## Computed volume per atom, formation energy and minimum optical phonon frequency for a set of crystals that contain cobalt

Each row of the table is one of 15 crystals that contain cobalt, with its volume per atom, formation energy and minimum optical phonon frequency as obtained from SevenNet-0 calculations in SevenNet 0.13.0.

| crystal | structure | volume per atom (Å³) | formation energy (eV/atom) | min. optical phonon at Γ (cm⁻¹) |
|---|---|---|---|---|
| Li2VCoS4 | C2/m | 14.930 | −0.892 | −90.39 |
| Ti3Co3Si2Ge | P-62m | 13.313 | −0.777 | 107.38 |
| Al2CoRu | Heusler | 12.669 | −0.661 | 97.12 |
| CoPtSiGe | Pmn2_1 | 14.235 | −0.488 | 55.88 |
| TiVCo2 | Pmm2 | 12.495 | −0.286 | 68.81 |
| Fe2CoPt | Cmmm | 12.515 | −0.108 | −56.15 |
| Fe3Co4Ni4Pt | Pmm2 | 11.393 | −0.046 | 67.38 |
| MnFe2Co2Ni7 | Amm2 | 11.047 | −0.018 | 76.96 |
| AlCoAg | P3m1 | 14.125 | −0.009 | 82.33 |
| Mn2FeCo9 | P4/mmm | 10.832 | −0.003 | 50.79 |
| Fe2CoNi4Pd | Pmmm | 11.707 | 0.005 | 98.16 |
| Co3Ni3Pd | R3m | 11.763 | 0.077 | 45.70 |
| GaCo3Cu4 | P3m1 | 12.060 | 0.082 | 32.13 |
| CoCu2Mo | Amm2 | 12.581 | 0.194 | 76.74 |
| AlCoAgRu | F-43m | 14.478 | 0.195 | 82.22 |

The highest minimum optical phonon frequency in the table belongs to Ti3Co3Si2Ge (107.38 cm⁻¹), and the lowest to Li2VCoS4 (−90.39 cm⁻¹). There is no clear connection here between the volume per atom and the minimum optical phonon frequency. The crystals Al2CoRu and Fe2CoPt have nearly the same volume per atom, 12.669 Å³ and 12.515 Å³, but clearly different values of the minimum optical phonon frequency, 97.12 cm⁻¹ and −56.15 cm⁻¹.

A frequency below zero in the phonon table is the usual way of writing an imaginary frequency, and it signals that the structure is not stable in this form. The calculations describe the crystals as given, but they do not establish that all of them can be made. Some have so far existed only on paper.